### A table of crystals that contain carbon and their density and volume per atom

This table covers 18 crystals that contain carbon. Its columns show the density and volume per atom. Each value is the result of a calculation with PBEsol, done in CP2K 2026.2.

```
crystal,structure,density (g/cm³),volume per atom (Å³)
Li2CO3,P6_3/mmc,2.126,9.62
TaNbVCN2,Pm,9.369,10.78
HfTa2MoC4,Pmm2,12.966,10.96
Nb2CN,R-3m,8.017,10.97
TaNbVC3,P-6,9.079,11.00
MgAl2C2,P-3m1,2.957,11.49
NaLiCO3,P6_3/mmc,2.044,12.18
Zr3CN2,P-3m1,7.052,12.31
TiMoC,P31m,6.962,12.39
AlW2C,P6_3/mmc,12.919,13.07
MgSc2C2,P-3m1,3.487,13.16
Ta3MoC2,P3m1,13.809,13.28
TiNbSiC,R3m,5.616,13.37
Hf5SnC6,P-62m,10.193,14.71
Hf3AlC2,P6_3/mmc,10.886,14.91
Hf3AlC,Cmcm,11.171,17.08
Ge18SnC5,P31m,5.433,18.93
Sn7C,P-43m,5.674,30.84
```

The volume per atom ranges from 9.62 Å³ for Li2CO3 up to 30.84 Å³ for Sn7C. The density and the volume per atom show no clear link in this table. The rule is simple. Density equals the mean atomic mass divided by the volume per atom. With mass in u and volume in Å³, a factor of 1.6605 turns the result into g/cm³. On average, the volume per atom is 21.49 Å³ for the 3 crystals that contain tin, and 12.44 Å³ for the others.

Keep in mind that a calculated crystal is not always a real one. These results do not show whether each can be made, and some exist only on paper.